The table lists the mean nearest-neighbour distance and band gap of 9 crystals that contain sulfur, calculated with PBE in CP2K. The mean atomic mass column is derived from each formula rather than computed. PBE usually gives band gaps below the measured values.

| crystal | structure | mean nearest-neighbour distance (Å) | mean atomic mass (u) | band gap (eV) |
|---|---|---|---|---|
| YCd4SbS4 | P4/mmm | 2.7547 | 79 | 0.000 |
| LaSc2S4Cl | P4/mmm | 2.5576 | 49 | 0.608 |
| Zn3Te2S | I-4m2 | 2.5493 | 81 | 0.936 |
| ZrTiS4 | P-4m2 | 2.4945 | 45 | 0.260 |
| ZnSn3S4 | R-3m | 2.8160 | 69 | 0.000 |
| Li2NbAgS4 | P-42m | 2.3934 | 43 | 2.138 |
| Li2ZnSnS4 | I-42m | 2.4005 | 41 | 1.683 |
| HfTiS4 | P2_1/m | 2.4865 | 59 | 0.678 |
| Sn4TeSeS2 | C2/m | 2.9799 | 93 | 0.000 |

Where the mean nearest-neighbour distance is larger, the band gap is usually smaller. LaSc2S4Cl and ZrTiS4 run against this tendency: LaSc2S4Cl has the larger mean nearest-neighbour distance (2.5576 Å against 2.4945 Å), yet its band gap is larger, 0.608 eV against 0.260 eV.